# Calculated Fermi velocity, formation energy, mean nearest-neighbour distance and density of states near the Fermi level for crystals that contain copper

We calculate the Fermi velocity, formation energy, mean nearest-neighbour distance and density of states near the Fermi level of 11 crystals that contain copper with PBE, running VASP 6.6.1, and collect the results in this table.

\begin{tabular}{lrrrrr}
\hline
crystal & structure & mean Fermi velocity (×10⁵ m/s) & formation energy (eV/atom) & mean nearest-neighbour distance (Å) & DOS within 0.2 eV of the Fermi level (states/eV per atom) \\
\hline
Ti2CoCu & P4/mmm & 2.312 & -0.2143 & 2.6047 & 1.21 \\
AlCuIrRu & P4mm & 2.649 & -0.1795 & 2.5562 & 0.90 \\
NiCuSn2 & P-3m1 & 8.375 & -0.1449 & 2.6004 & 0.41 \\
CuAgPdSn & F-43m & 9.779 & -0.1291 & 2.7942 & 0.34 \\
TaAlCu2 & P4mm & 5.724 & -0.1239 & 2.5979 & 0.37 \\
CoCuSe2 & P3m1 & 3.401 & -0.0914 & 2.3265 & 0.87 \\
NiCu & P4/nmm & 2.594 & 0.0172 & 2.4907 & 1.09 \\
Cu2AgSn & P4/mmm & 10.865 & 0.0720 & 2.7897 & 0.30 \\
Fe2CoCu & Cmmm & 3.109 & 0.0809 & 2.5303 & 0.80 \\
Cu2AgSn & P-6m2 & 8.696 & 0.1706 & 2.5710 & 0.44 \\
Co2CuAg & P3m1 & 4.518 & 0.2092 & 2.5071 & 0.59 \\
\hline
\end{tabular}

A higher Fermi velocity generally goes with a lower density of states near the Fermi level in this table. Compare Cu2AgSn (P-6m2) with TaAlCu2: Cu2AgSn (P-6m2) has a higher Fermi velocity (8.696 ×10⁵ m/s against 5.724 ×10⁵ m/s), and still its density of states near the Fermi level is higher (0.44 states/eV per atom against 0.37 states/eV per atom). The mean density of states near the Fermi level is 0.37 states/eV per atom among the 4 crystals that contain tin and 0.83 states/eV per atom among the others.